Calculated mean nearest-neighbour distance and c-axis product of resistivity and mean free path of crystals of space group R-3m

This table reports calculated mean nearest-neighbour distance and c-axis product of resistivity and mean free path for 18 crystals of space group R-3m. All values come from PBEsol calculations performed in VASP.

```
crystal,mean nearest-neighbour distance (Å),c-axis product of resistivity and mean free path (×10⁻¹⁶ Ω m²)
TiVC2,2.088,10.030
YHfN2,2.289,10.632
ZrHfC2,2.313,31.013
Zr2AlN,2.432,16.018
CoCu3,2.489,8.750
AlNiCu2,2.506,12.412
TiTaSi2,2.523,13.091
Al3Cu2,2.556,13.261
TiNbGe2,2.568,16.272
CoNiPt2,2.609,10.896
Cu2AgPt,2.647,11.566
Ta2Mo3,2.725,10.588
La2CCl,2.739,62.615
AuPt,2.803,10.768
VAgTe2,2.803,25.456
Ti2Al3,2.816,14.664
GaTlTe2,2.958,19.525
MgIn,3.068,10.709
```

For the crystals listed, mean nearest-neighbour distance and c-axis product of resistivity and mean free path appear to be unrelated, at least in any clear way. The mean c-axis product of resistivity and mean free path is 34.553 ×10⁻¹⁶ Ω m² for the 3 entries that contain carbon and 13.641 ×10⁻¹⁶ Ω m² for all other entries. The c-axis product of resistivity and mean free path ranges from 8.750 ×10⁻¹⁶ Ω m² for CoCu3 to 62.615 ×10⁻¹⁶ Ω m² for La2CCl.